This screening covers 9 crystals of space group P-3m1 that contain sulfur. For each crystal, the maximum zone-centre phonon frequency without LO shift and lattice thermal conductivity at 300 K were computed at the PBEsol level using VASP.

| crystal | max. phonon at Γ, no LO shift (cm⁻¹) | lattice thermal conductivity at 300 K (W/(m K)) |
|---|---|---|
| Mg2ZnS3 | 379 | 2 |
| KIrS2 | 345 | 19 |
| Sr2CaS3 | 289 | 7 |
| Zr2SN2 | 593 | 16 |
| Pb3SeS2 | 229 | 2 |
| CdPb2Te2S | 186 | 1 |
| Y2SO2 | 461 | 16 |
| Ba3SeS2 | 227 | 4 |
| Ca2MgS3 | 342 | 11 |

The maximum zone-centre phonon frequency without LO shift of Zr2SN2 is the highest in this set, at 593 cm⁻¹. At the other end, CdPb2Te2S has a maximum zone-centre phonon frequency without LO shift of 186 cm⁻¹. In this table, lattice thermal conductivity at 300 K and maximum zone-centre phonon frequency without LO shift mostly rise together. A few crystals may depart from this. Compare Sr2CaS3 with Mg2ZnS3. The lattice thermal conductivity at 300 K is 7 W/(m K) for Sr2CaS3 and 2 W/(m K) for Mg2ZnS3. The maximum zone-centre phonon frequency without LO shift, however, is 289 cm⁻¹ for Sr2CaS3 and 379 cm⁻¹ for Mg2ZnS3, so that of Sr2CaS3 is lower.